The following table lists 10 films that contain phosphorus together with their ionisation energy and electron affinity, values that were obtained from LDA calculations carried out in CP2K 2026.2. The crystal structures used in these calculations had previously been relaxed with PBE.

```json
[
  {"crystal": "Na2InCuP2(001)", "crystal structure": "P-4m2", "film": "7.1 Å", "ionisation energy (eV)": 2.5, "electron affinity (eV)": 2.46},
  {"crystal": "K2Pb2SbP(11-20)", "crystal structure": "P3m1", "film": "6.7 Å", "ionisation energy (eV)": 3.7, "electron affinity (eV)": 3.15},
  {"crystal": "Ga6Sb3AsP2(10-10)", "crystal structure": "P31m", "film": "18.7 Å", "ionisation energy (eV)": 4.6, "electron affinity (eV)": 4.45},
  {"crystal": "Ga3As2P(010)", "crystal structure": "Imm2", "film": "18.0 Å", "ionisation energy (eV)": 5.0, "electron affinity (eV)": 4.22},
  {"crystal": "Ga5As4P(11-20)", "crystal structure": "R3m", "film": "8.1 Å", "ionisation energy (eV)": 5.1, "electron affinity (eV)": 4.07},
  {"crystal": "P2Te3(010)", "crystal structure": "Pnma", "film": "3.8 Å", "ionisation energy (eV)": 5.2, "electron affinity (eV)": 4.05},
  {"crystal": "Ga5As3P2(11-20)", "crystal structure": "R3m", "film": "6.0 Å", "ionisation energy (eV)": 5.3, "electron affinity (eV)": 4.92},
  {"crystal": "Al2Ga2PN3(11-20)", "crystal structure": "P3m1", "film": "5.0 Å", "ionisation energy (eV)": 5.4, "electron affinity (eV)": 4.31},
  {"crystal": "Al2AsP(100)", "crystal structure": "P-4m2", "film": "17.9 Å", "ionisation energy (eV)": 5.5, "electron affinity (eV)": 4.56},
  {"crystal": "Al5AsP4(11-20)", "crystal structure": "R3m", "film": "7.8 Å", "ionisation energy (eV)": 5.8, "electron affinity (eV)": 4.49}
]
```

As a rough tendency, rather than a strict rule, the electron affinity is larger for those crystals whose ionisation energy is higher. The comparison between P2Te3(010) and Ga6Sb3AsP2(10-10) does not fit this picture. The ionisation energy of P2Te3(010) is 5.2 eV, higher than the 4.6 eV of Ga6Sb3AsP2(10-10), but the electron affinity of P2Te3(010) is smaller, at 4.05 eV compared with 4.45 eV. The comparison of Al5AsP4(11-20) with Ga5As3P2(11-20) gives a further exception. Here the higher ionisation energy belongs to Al5AsP4(11-20) (5.8 eV, against 5.3 eV for Ga5As3P2(11-20)), while the electron affinity of Al5AsP4(11-20), at 4.49 eV, is smaller than the 4.92 eV found for Ga5As3P2(11-20).